Point defects in crystals that contain aluminium compared by defect formation energy and maximum shift of a host atom

Below are the defect formation energy and maximum shift of a host atom of 18 point defects in crystals that contain aluminium. The values are results of MACE-MPA-0 calculations carried out with MACE.

```json
[
  {"crystal": "ScAlIn2O6", "crystal structure": "R3", "defect": "Li interstitial, cell of 41 atoms", "defect formation energy (eV)": -0.929, "max. shift of a host atom (Å)": 0.29},
  {"crystal": "Al3GaInP5", "crystal structure": "R3m", "defect": "H interstitial, cell of 31 atoms", "defect formation energy (eV)": 1.000, "max. shift of a host atom (Å)": 0.16},
  {"crystal": "Al6P5N", "crystal structure": "P31m", "defect": "H interstitial, cell of 37 atoms", "defect formation energy (eV)": 0.830, "max. shift of a host atom (Å)": 0.23},
  {"crystal": "ScAlIn4N6", "crystal structure": "Cm", "defect": "Cu interstitial, cell of 37 atoms", "defect formation energy (eV)": 2.890, "max. shift of a host atom (Å)": 0.76},
  {"crystal": "Al5GaAs6", "crystal structure": "P3m1", "defect": "H interstitial, cell of 37 atoms", "defect formation energy (eV)": 1.321, "max. shift of a host atom (Å)": 0.23},
  {"crystal": "ScAl3In2N6", "crystal structure": "P3m1", "defect": "O interstitial, cell of 37 atoms", "defect formation energy (eV)": -1.097, "max. shift of a host atom (Å)": 0.60},
  {"crystal": "Al2Pd3", "crystal structure": "I4/mmm", "defect": "O interstitial, cell of 26 atoms", "defect formation energy (eV)": -0.992, "max. shift of a host atom (Å)": 0.26},
  {"crystal": "Al2NiRu", "crystal structure": "P4/mmm", "defect": "Ru-on-Ni antisite, cell of 32 atoms", "defect formation energy (eV)": 0.013, "max. shift of a host atom (Å)": 0.08},
  {"crystal": "Al8As5P3", "crystal structure": "Cm", "defect": "As-on-Al antisite (site 1 of 8), cell of 32 atoms", "defect formation energy (eV)": 1.891, "max. shift of a host atom (Å)": 0.07},
  {"crystal": "AlBN2", "crystal structure": "R3m", "defect": "Al-on-B antisite, cell of 28 atoms", "defect formation energy (eV)": -1.206, "max. shift of a host atom (Å)": 0.21},
  {"crystal": "InAlSb2", "crystal structure": "P-4m2", "defect": "Al-on-Sb antisite, cell of 32 atoms", "defect formation energy (eV)": 1.341, "max. shift of a host atom (Å)": 0.21},
  {"crystal": "AlAs", "crystal structure": "Imm2", "defect": "Al interstitial, −1.6% biaxial strain in the (110) plane, cell of 33 atoms", "defect formation energy (eV)": 1.926, "max. shift of a host atom (Å)": 0.13},
  {"crystal": "GaAlAs2", "crystal structure": "P3m1", "defect": "Al interstitial, −0.8% biaxial strain in the (0001) plane, cell of 37 atoms", "defect formation energy (eV)": 1.503, "max. shift of a host atom (Å)": 2.54},
  {"crystal": "Al2AsP", "crystal structure": "P-4m2", "defect": "Al-on-As antisite, cell of 32 atoms", "defect formation energy (eV)": 2.681, "max. shift of a host atom (Å)": 0.09},
  {"crystal": "Hf3Al2WC2", "crystal structure": "P3m1", "defect": "W interstitial, cell of 33 atoms", "defect formation energy (eV)": 1.663, "max. shift of a host atom (Å)": 1.81},
  {"crystal": "AlGa2N3", "crystal structure": "Cm", "defect": "Cu interstitial, cell of 37 atoms", "defect formation energy (eV)": 4.353, "max. shift of a host atom (Å)": 0.16},
  {"crystal": "AlGa2As2P", "crystal structure": "Imm2", "defect": "Ga-on-Al antisite, cell of 30 atoms", "defect formation energy (eV)": 0.334, "max. shift of a host atom (Å)": 0.02},
  {"crystal": "BaHfAl4", "crystal structure": "R3m", "defect": "Al-on-Hf antisite, +1% biaxial strain in the (111) plane, cell of 24 atoms", "defect formation energy (eV)": 0.550, "max. shift of a host atom (Å)": 0.47}
]
```

A clear trend of the maximum shift of a host atom with the defect formation energy is not found for these crystals. The largest maximum shift of a host atom in the table is that of the Al interstitial in GaAlAs2, 2.54 Å, and the smallest is that of the Ga-on-Al antisite in AlGa2As2P, 0.02 Å. All defects are taken as neutral. Their energies refer to atoms exchanged with the pure elements.